Density, minimum direct gap and mean nearest-neighbour distance across a set of crystals of space group P6_3/mmc that contain sulfur

For 10 crystals of space group P6_3/mmc that contain sulfur we list here the density, minimum direct gap and mean nearest-neighbour distance, which were obtained from calculations with PBE, carried out in the unnamed plane-wave code. The column of mean atomic masses is derived from the formulae and does not depend on the calculations.

```json
[
  {"crystal": "Cs2S", "mean atomic mass (u)": 99.29, "density (g/cm³)": 4.12, "minimum direct gap (eV)": 2.2, "mean nearest-neighbour distance (Å)": 3.5660},
  {"crystal": "BaS", "mean atomic mass (u)": 84.70, "density (g/cm³)": 3.51, "minimum direct gap (eV)": 2.7, "mean nearest-neighbour distance (Å)": 3.1073},
  {"crystal": "BaHfS3", "mean atomic mass (u)": 82.40, "density (g/cm³)": 5.33, "minimum direct gap (eV)": 0.2, "mean nearest-neighbour distance (Å)": 2.7283},
  {"crystal": "BaSnS3", "mean atomic mass (u)": 70.44, "density (g/cm³)": 4.40, "minimum direct gap (eV)": 0.6, "mean nearest-neighbour distance (Å)": 2.7533},
  {"crystal": "LiTaS2", "mean atomic mass (u)": 63.00, "density (g/cm³)": 5.56, "minimum direct gap (eV)": 0.8, "mean nearest-neighbour distance (Å)": 2.3162},
  {"crystal": "CuInS2", "mean atomic mass (u)": 60.62, "density (g/cm³)": 4.27, "minimum direct gap (eV)": 1.0, "mean nearest-neighbour distance (Å)": 2.2655},
  {"crystal": "LiCuS", "mean atomic mass (u)": 34.18, "density (g/cm³)": 3.74, "minimum direct gap (eV)": 0.8, "mean nearest-neighbour distance (Å)": 2.4390},
  {"crystal": "MgS2", "mean atomic mass (u)": 29.48, "density (g/cm³)": 2.33, "minimum direct gap (eV)": 1.0, "mean nearest-neighbour distance (Å)": 2.2771},
  {"crystal": "Na2S", "mean atomic mass (u)": 26.01, "density (g/cm³)": 2.07, "minimum direct gap (eV)": 1.7, "mean nearest-neighbour distance (Å)": 2.8485},
  {"crystal": "Li2S", "mean atomic mass (u)": 15.31, "density (g/cm³)": 1.79, "minimum direct gap (eV)": 3.6, "mean nearest-neighbour distance (Å)": 2.4767}
]
```

Comparing the density with the minimum direct gap, one finds that a higher density goes with a smaller minimum direct gap in most of the table. Compare Cs2S and MgS2. Although the density of Cs2S is higher (4.12 g/cm³ against 2.33 g/cm³), its minimum direct gap (2.2 eV) is larger than the 1.0 eV of MgS2. Of the crystals listed, Li2S has the largest minimum direct gap, 3.6 eV, and BaHfS3 the smallest, at 0.2 eV.